## A table of change in volume per atom, substitution energy and distance to the site's neighbours for point defects in crystals that contain oxygen

For 9 point defects in crystals that contain oxygen we calculated the change in volume per atom, substitution energy and distance to the site's neighbours with MACE-MPA-0+D3(BJ), using MACE 0.3.16, and the results are collected in the table below.

| crystal | crystal structure | defect | change in volume (%) | substitution energy (eV) | mean distance to neighbours (Å) |
|---|---|---|---|---|---|
| ZrO2 | P2_1/c | Mg-doped, cell of 24 atoms | 0.1 | 6.7 | 2.2072 |
| SrTiO3 | I4/mcm | Mg-doped, cell of 40 atoms | 1.1 | 5.3 | 2.0448 |
| MgCO3 | R-3c | N-doped, cell of 30 atoms | 1.3 | 4.7 | 1.2809 |
| MgSiO3 | Imm2 | B-doped, cell of 30 atoms | -0.9 | 4.2 | 1.8286 |
| AlGa3O6 | R3 | Ge-doped, cell of 40 atoms | 0.8 | 3.9 | 1.9276 |
| Mg3ZnGe2O8 | R-3m | In-doped, cell of 28 atoms | 3.4 | 1.9 | 2.0347 |
| Al3InO6 | R3 | Zr-doped, cell of 40 atoms | 2.5 | 0.2 | 2.1143 |
| BaSrZr2O6 | I-42m | Hf-doped, cell of 40 atoms | -0.4 | -0.8 | 2.0925 |
| ZnO | zinc blende | Al-doped, cell of 32 atoms | -0.8 | -3.2 | 1.7979 |

The largest change in volume per atom in the table belongs to In-doped Mg3ZnGe2O8, at 3.4 %, while B-doped MgSiO3 has the smallest, at -0.9 %. Within this table, the distance to the site's neighbours and the change in volume per atom show no clear relation to each other. Although the distance to the site's neighbours is almost identical for Zr-doped Al3InO6 (2.1143 Å) and Hf-doped BaSrZr2O6 (2.0925 Å), the change in volume per atom is 2.5 % for the former and -0.4 % for the latter.

Defect energies are given for neutral defects, with the pure elements as the source and sink of atoms.